**Maximum shift of a host atom and outward shift of the neighbours of point defects in crystals that contain titanium**

Here are 15 point defects in crystals that contain titanium, each with its maximum shift of a host atom and outward shift of the neighbours. The numbers come from calculations with rigid-ion Morse, run in LAMMPS 22 Jul 2025.

```
crystal     crystal structure                                                                      defect  max. shift of a host atom (Å)  mean outward shift of neighbours (Å)
BaSr2Ti3O9             P4/mmm                                         Ba-on-Sr antisite, cell of 30 atoms                           0.04                                 0.021
Ti2MnNiO6                  R3                                         Mn-on-Ni antisite, cell of 40 atoms                           0.06                                 0.046
Mg2TiGeO6                  R3                                         Ge-on-Ti antisite, cell of 40 atoms                           0.06                                -0.044
BaSrTiO4                 I4mm                                         Ba-on-Sr antisite, cell of 35 atoms                           0.08                                 0.035
TiSi3O8                  Cmmm                           Ti-on-Si antisite (site 2 of 2), cell of 24 atoms                           0.09                                 0.072
TiSiO4                   Cmmm  Si-on-Ti antisite, −2% biaxial strain in the (001) plane, cell of 24 atoms                           0.10                                -0.077
SrCaTi2O6               I-42m                                         Sr-on-Ca antisite, cell of 40 atoms                           0.10                                 0.060
TiGeO4                  F-43m                                         Ti-on-Ge antisite, cell of 24 atoms                           0.11                                 0.052
ZrTiO4                  I-4m2  Zr-on-Ti antisite, −1% biaxial strain in the (001) plane, cell of 30 atoms                           0.13                                 0.106
ZrTi3O8                    Cm                           Zr-on-Ti antisite (site 2 of 3), cell of 36 atoms                           0.15                                 0.102
CaTiSiO5                 C2/c                                         Ti-on-Si antisite, cell of 32 atoms                           0.15                                 0.142
BaTiSi3O9               P-6c2                                         Ti-on-Si antisite, cell of 28 atoms                           0.17                                 0.146
Sr2ZrTiO6                I4/m                                         Ti-on-Zr antisite, cell of 40 atoms                           0.20                                -0.112
TiSi2O6                  C222                                         Si-on-Ti antisite, cell of 36 atoms                           0.21                                -0.150
Zr3TiO8                 I-42m                           Ti-on-Zr antisite (8-fold site), cell of 24 atoms                           0.27                                -0.015
```

The outward shift of the neighbours spans a range from -0.150 Å for the Si-on-Ti antisite in TiSi2O6 to 0.146 Å for the Ti-on-Si antisite in BaTiSi3O9. Sorting the crystals by maximum shift of a host atom does not sort them by outward shift of the neighbours in any recognisable way.